**Calculated outward shift of the neighbours and gap between filled and empty levels of point defects in crystals that contain silicon**

Here are 16 point defects in crystals that contain silicon with their outward shift of the neighbours and gap between filled and empty levels. Every value comes from a PBEsol calculation run in Quantum ESPRESSO 7.5.

```
crystal	crystal structure	defect	mean outward shift of neighbours (Å)	gap between filled and empty levels (eV)
Si7Sn5	Cm	Si vacancy (site 5 of 7), cell of 23 atoms	-0.298	0.00
Y2SiGeO7	Cm	O vacancy (site 4 of 5), cell of 32 atoms	-0.286	3.63
SiO2	I-4m2	O vacancy (site 3 of 3), cell of 29 atoms	-0.261	4.85
Si2Ge	P-3m1	Ge vacancy, +1% biaxial strain in the (0001) plane, cell of 23 atoms	-0.209	0.00
Ge2SiN4	I-42d	N vacancy, cell of 27 atoms	-0.080	0.00
Hf4Ti2SiGeO16	P-4m2	Ti-on-Hf antisite (site 1 of 3), cell of 24 atoms	-0.034	2.44
Ba2SrCdSiGe4	Cm	Sr-on-Ba antisite (13-fold site), cell of 27 atoms	-0.016	0.00
HfSiS	P4/nmm	Hf vacancy, cell of 23 atoms	-0.007	0.00
Zr3Si3N8	R3	N vacancy (next to 3 Si), cell of 27 atoms	0.017	0.00
SiGe5N8	F-43m	N vacancy (next to 3 Ge and 1 Si), cell of 27 atoms	0.019	0.00
CoSi	P2_13	Si-on-Co antisite, cell of 32 atoms	0.023	0.00
Si	R-3	Si vacancy (site 2 of 2), cell of 31 atoms	0.045	0.00
Mg2SiGeO6	R3	Ge-on-Si antisite, cell of 40 atoms	0.084	4.59
SnSiO4	P-42_1m	Si vacancy, cell of 23 atoms	0.135	0.00
SiC	wurtzite	Si vacancy, cell of 47 atoms	0.153	0.00
Si5Ge	C2/m	Si vacancy (site 3 of 5), cell of 23 atoms	0.179	0.41
```

Of all the crystals here, the Si vacancy in Si5Ge has the largest outward shift of the neighbours (0.179 Å) and the Si vacancy in Si7Sn5 the smallest (−0.298 Å). Knowing the gap between filled and empty levels of a crystal here tells you little about its outward shift of the neighbours.